We look at 10 point defects in crystals that contain aluminium. Their outward shift of the neighbours and maximum shift of a host atom were calculated with PBE. The code was the unnamed code.

| crystal | crystal structure | defect | mean outward shift of neighbours (Å) | max. shift of a host atom (Å) |
|---|---|---|---|---|
| Al2CuIr | Cmme | Cu-on-Ir antisite, cell of 32 atoms | 0.00 | 0.08 |
| Al4GaAs4P | R3m | Ga-on-P antisite, cell of 40 atoms | 0.10 | 0.13 |
| GaAlP2 | P-4m2 | Ga-on-P antisite, cell of 32 atoms | 0.09 | 0.13 |
| NaAlO2 | R-3m | Na vacancy, cell of 51 atoms | 0.05 | 0.14 |
| Ba2TaAlO6 | P4/mmm | O vacancy (next to 1 Al and 1 Ta), cell of 39 atoms | 0.19 | 0.19 |
| Al5Mo | R-3c | Al vacancy (next to 10 Al and 2 Mo), cell of 47 atoms | -0.08 | 0.23 |
| AlGaBi2 | P-4m2 | Bi-on-Ga antisite, cell of 32 atoms | 0.29 | 0.29 |
| Al2PN | P3m1 | P-on-N antisite, cell of 72 atoms | 0.31 | 0.32 |
| Al5GaAs6 | Pmm2 | As vacancy (site 1 of 4), cell of 23 atoms | -0.25 | 0.41 |
| AlAuSb4O12 | P2/m | Al-on-Sb antisite (site 1 of 2), cell of 36 atoms | -0.04 | 0.52 |

The Al-on-Sb antisite in AlAuSb4O12 has the largest maximum shift of a host atom, at 0.52 Å. The Cu-on-Ir antisite in Al2CuIr has the smallest, at 0.08 Å. There is no clear link between maximum shift of a host atom and outward shift of the neighbours in these data.